The following values of minimum direct gaps for 7 crystals that contain phosphorus are calculated, not measured. The calculations used PBEsol0 as implemented in VASP 6.6.1. The geometries come from an earlier relaxation with PBEsol. Mean atomic masses are taken from the chemical formula rather than from the calculations.

| crystal | structure | mean atomic mass (u) | minimum direct gap (eV) |
|---|---|---|---|
| GaTlAsP | R3m | 95.00 | 0.8 |
| Ga4InP5 | I-4 | 54.86 | 3.1 |
| OsP2 | Pnnm | 84.06 | 2.6 |
| GaInAsP | R3m | 72.61 | 1.7 |
| Ga3SbP2 | I-4m2 | 65.48 | 1.8 |
| AlGaP2O8 | C2 | 23.89 | 7.6 |
| Al2SbP | P-4m2 | 51.67 | 1.9 |

Of the crystals listed, AlGaP2O8 has the largest minimum direct gap (7.6 eV) and GaTlAsP the smallest (0.8 eV). Where the mean atomic mass is higher, the minimum direct gap is usually smaller, although the relation is not strict. OsP2 does not follow this pattern: its mean atomic mass is higher than that of Ga3SbP2 (84.06 u against 65.48 u), yet its minimum direct gap is larger (2.6 eV against 1.8 eV).